Calculated distance to the site's neighbours and substitution energy for point defects in crystals that contain germanium

Below are 7 point defects in crystals that contain germanium with their distance to the site's neighbours and substitution energy, all computed at the PET-OMat-S level using UPET.

```json
[
  {"crystal": "GeSnO4", "crystal structure": "Pmn2_1", "defect": "Bi-doped, cell of 24 atoms", "mean distance to neighbours (Å)": 2.2007, "substitution energy (eV)": 2.53},
  {"crystal": "ScFeGe", "crystal structure": "P-62m", "defect": "Cr-doped, cell of 27 atoms", "mean distance to neighbours (Å)": 2.5907, "substitution energy (eV)": 0.48},
  {"crystal": "Si5Ge2", "crystal structure": "R3m", "defect": "B-doped, cell of 42 atoms", "mean distance to neighbours (Å)": 2.1212, "substitution energy (eV)": 0.63},
  {"crystal": "TaGe2", "crystal structure": "P6_222", "defect": "Ga-doped, cell of 27 atoms", "mean distance to neighbours (Å)": 2.8096, "substitution energy (eV)": -0.01},
  {"crystal": "Si2Ge3C", "crystal structure": "P3m1", "defect": "Al-doped, cell of 54 atoms", "mean distance to neighbours (Å)": 2.3846, "substitution energy (eV)": 0.61},
  {"crystal": "Ge", "crystal structure": "P6_3/mmc", "defect": "Co-doped, cell of 48 atoms", "mean distance to neighbours (Å)": 2.3148, "substitution energy (eV)": 1.73},
  {"crystal": "SiGe3", "crystal structure": "P6_3mc", "defect": "Ga-doped, cell of 32 atoms", "mean distance to neighbours (Å)": 2.4466, "substitution energy (eV)": 0.20}
]
```

Of all entries, Bi-doped GeSnO4 has the highest substitution energy, at 2.53 eV, and Ga-doped TaGe2 the lowest, at −0.01 eV. Crystals with a higher substitution energy tend to have a smaller distance to the site's neighbours. Compare Bi-doped GeSnO4 and B-doped Si5Ge2: Bi-doped GeSnO4 has the higher substitution energy, 2.53 eV against 0.63 eV, yet its distance to the site's neighbours of 2.2007 Å is larger than the 2.1212 Å found for B-doped Si5Ge2.

All defects are taken as neutral. Their energies refer to atoms exchanged with the pure elements.